Crystals of three elements and their calculated volume per atom and density

The table below lists the volume per atom and density of 14 crystals of three elements, as calculated with RPBE in SIESTA 5.4.2. The mean atomic mass listed here is derived from the formula, not computed by the workflow. The densities here are likely slightly too low, since RPBE usually gives volumes slightly larger than measured.

| crystal | structure | mean atomic mass (u) | volume per atom (Å³) | density (g/cm³) |
|---|---|---|---|---|
| Ga4SbP3 | Amm2 | 61.70 | 24.2 | 4.2 |
| InB6Sb7 | R3m | 73.71 | 21.9 | 5.6 |
| Ba3SrO4 | Pm-3m | 70.45 | 21.6 | 5.4 |
| Lu2ScZn9 | P-3m1 | 81.94 | 18.2 | 7.5 |
| ZrSiS | P4/nmm | 50.46 | 17.5 | 4.8 |
| TiAl2Ag | Heusler | 52.43 | 16.9 | 5.1 |
| NaCuO | I4/mmm | 34.18 | 16.6 | 3.4 |
| Sn2SN2 | P6_3/mmc | 59.50 | 16.2 | 6.1 |
| HfSiC2 | P-4m2 | 57.65 | 13.5 | 7.1 |
| ZrTi7N4 | Amm2 | 40.19 | 13.2 | 5.1 |
| Ti2CS | P6_3/mmc | 34.95 | 12.8 | 4.5 |
| HfTiO4 | Pc | 48.39 | 11.3 | 7.1 |
| Nb2VN3 | P-6m2 | 46.46 | 10.4 | 7.4 |
| VMoN2 | Imm2 | 43.73 | 9.6 | 7.6 |

The largest volume per atom in this set belongs to Ga4SbP3 (24.2 Å³), and the smallest volume per atom belongs to VMoN2 (9.6 Å³). As a broad tendency, the crystals with a larger volume per atom are also the ones with a higher mean atomic mass, though not in every case. The tendency does not hold for NaCuO and HfTiO4. Here the crystal with the larger volume per atom is NaCuO (16.6 Å³ against 11.3 Å³), but the mean atomic mass of NaCuO (34.18 u) is lower than that of HfTiO4 (48.39 u). Averaged over the 4 crystals that contain nitrogen, the volume per atom is 12.3 Å³. For the rest of the table the mean is 17.4 Å³.